The table lists the surface energy, minimum direct gap and electron affinity of 14 films that contain nitrogen, calculated with PBEsol in the unnamed plane-wave code.

| crystal | crystal structure | film | surface energy (J/m²) | minimum direct gap (eV) | electron affinity (eV) |
|---|---|---|---|---|---|
| Cs2NF(100) | Imm2 | 7.4 Å | -0.123 | 0.7 | 3.431 |
| Ga2AsN(11-20) | P3m1 | 3.6 Å | 0.184 | 2.1 | 3.278 |
| SrN6(010) | Fddd | 5.7 Å | 0.308 | 4.0 | 1.987 |
| Al3GaP2N2(11-20) | P3m1 | 8.7 Å | 0.482 | 1.0 | 4.152 |
| Sr2NF(001) | Fd-3m | 10.6 Å | 0.512 | 1.0 | 1.542 |
| NaScZn4N4(100) | P2/m | 17.3 Å | 0.774 | 0.9 | 2.939 |
| AlGa3PN3(010) | Cm | 8.3 Å | 0.891 | 1.2 | 3.892 |
| InN(10-10) | wurtzite | 15.3 Å | 1.366 | 0.2 | 5.039 |
| GaIn5N6(10-10) | P31m | 10.4 Å | 1.477 | 0.5 | 4.885 |
| GaInN2(010) | Cm | 8.4 Å | 1.518 | 0.8 | 4.739 |
| NaPN2(110) | I-42d | 8.8 Å | 1.535 | 2.9 | 2.296 |
| AlN(001) | rock salt | 22.2 Å | 1.549 | 3.4 | 1.366 |
| Mg2SbN3(110) | Cmc2_1 | 15.4 Å | 1.676 | 1.2 | 4.304 |
| Al2GaInN4(100) | I-4 | 4.6 Å | 2.275 | 0.9 | 3.540 |

Among these crystals, the minimum direct gap is largest for SrN6(010) (4.0 eV) and smallest for InN(10-10) (0.2 eV). Crystals with a larger electron affinity tend to have a smaller minimum direct gap. The trend does not hold for AlGa3PN3(010) relative to NaScZn4N4(100). The electron affinity is larger for AlGa3PN3(010) (3.892 eV) than for NaScZn4N4(100) (2.939 eV), while the minimum direct gap is larger for AlGa3PN3(010) (1.2 eV) than for NaScZn4N4(100) (0.9 eV).